The table lists the volume per atom and density of 11 elemental crystals, calculated with RPBE+D4 in VASP.

| crystal | structure | volume per atom (Å³) | density (g/cm³) |
|---|---|---|---|
| Y | fcc | 32.19 | 4.59 |
| Sn | diamond | 35.30 | 5.58 |
| As | R-3m | 20.02 | 6.21 |
| Ge | Cmcm | 18.20 | 6.63 |
| Co | hcp | 10.52 | 9.30 |
| Ag | bcc | 17.06 | 10.50 |
| Bi | bcc | 29.92 | 11.60 |
| Ta | bcc | 18.15 | 16.55 |
| W | bcc | 15.76 | 19.37 |
| Re | P6_3/mmc | 14.58 | 21.21 |
| Ir | fcc | 13.97 | 22.85 |

The volume per atom mostly runs against the density. A crystal whose density is higher usually has a smaller volume per atom. Ta goes against this tendency. Its density is higher than that of Co (16.55 g/cm³ against 9.30 g/cm³), yet its volume per atom is larger (18.15 Å³ against 10.52 Å³). Ta has the larger volume per atom but still the higher density. The reason is its mean atomic mass of 180.9 u, against 58.9 u for Co. Density is mass over volume, and here the mass difference dominates.